Properties of crystals that contain oxygen: maximum atomic spin moment and band gap

This table gives calculated maximum atomic spin moment and band gap for 9 crystals that contain oxygen. The calculations used LDA+U and were run in GPAW 26.7.0. Structural relaxation preceded the calculations and was carried out with r2SCAN.

```
crystal	max. spin moment of an atom (μB)	band gap (eV)
Hf2TiVO8 (Pmm2)	1.0	0.9
TiVO4 (Pmc2_1)	1.0	1.2
Sr2NiTeO6 (I4/m)	1.8	2.1
Ba3Ta2NiO9 (P-3m1)	1.8	3.3
Hf2NbVO8 (Cmm2)	1.8	1.6
MnCuO2 (I4_122)	3.9	0.0
BiFeO3 (R3m)	4.1	1.3
TaFePb2O6 (P4/mmm)	4.2	0.4
Mn2SeSO8 (Amm2)	4.5	2.0
```

Averaged over the 3 crystals that contain vanadium, the maximum atomic spin moment is 1.3 μB. The remaining crystals give a mean of 3.4 μB. For the crystals listed, the band gap varies without any clear dependence on the maximum atomic spin moment.